The table below lists the work function and density of states near the Fermi level of 7 films with (11-20) faces. All values were calculated with PBEsol using VASP.

\begin{tabular}{lrrrr}
\hline
crystal & crystal structure & film & work function (eV) & DOS within 0.2 eV of the Fermi level (states/eV per atom) \\
\hline
Ba2PdPtAs2(11-20) & – & 9 Å, Pt at the surface & 3.406 & 0.8 \\
ScB2(11-20) & P6/mmm & 4.7 Å & 4.044 & 0.7 \\
Ta2AsP(11-20) & P-6m2 & 10.0 Å & 4.282 & 0.6 \\
VGe2Sb(11-20) & R3m & 5.5 Å & 4.296 & 0.5 \\
AuGe2SbTe5(11-20) & P3m1 & 8.5 Å & 4.586 & 0.4 \\
NbB2(11-20) & – & 9 Å, Nb at the surface & 4.742 & 0.3 \\
ZnAl3C3(11-20) & R3m & 8.4 Å & 4.905 & 0.4 \\
\hline
\end{tabular}

At one end of the range lies Ba2PdPtAs2(11-20), with a density of states near the Fermi level of 0.8 states/eV per atom, and at the other end lies NbB2(11-20), with a density of states near the Fermi level of 0.3 states/eV per atom. In general, a higher density of states near the Fermi level is accompanied by a smaller work function, although the relation is not strict. The tendency does not hold for ZnAl3C3(11-20) and NbB2(11-20). Here ZnAl3C3(11-20) has the higher density of states near the Fermi level (0.4 states/eV per atom, against 0.3 states/eV per atom for NbB2(11-20)), but its work function, 4.905 eV, is larger than the 4.742 eV found for NbB2(11-20).